Calculated elastic constant C13, density and volume per atom of crystals that contain potassium

This table collects calculated elastic constant C13, density and volume per atom for 9 crystals that contain potassium, obtained with PBEsol in GPAW 26.7.0.

```
crystal    structure  C13 (GPa)  density (g/cm³)  volume per atom (Å³)
KSnBi         P6_3mc      13.00             5.41                  37.5
K2Ca2BiAs       P4mm      14.60             3.39                  36.1
K4ZnAs2         R-3m       7.46             2.50                  35.3
KTlBr2         P-3m1      14.39             4.75                  35.2
KCdBi         P4/nmm      12.81             6.09                  32.8
K2Ag2TeSe       P4mm      21.31             5.12                  27.0
KNaCl2        P4/mmm       7.77             2.08                  26.5
KC          I4_1/acd      14.03             1.68                  25.2
KLiMnS2        I-4m2      14.42             2.62                  20.9
```

The data give no sign of a clear connection between elastic constant C13 and density. The highest elastic constant C13 in the table belongs to K2Ag2TeSe (21.31 GPa), the lowest to K4ZnAs2 (7.46 GPa).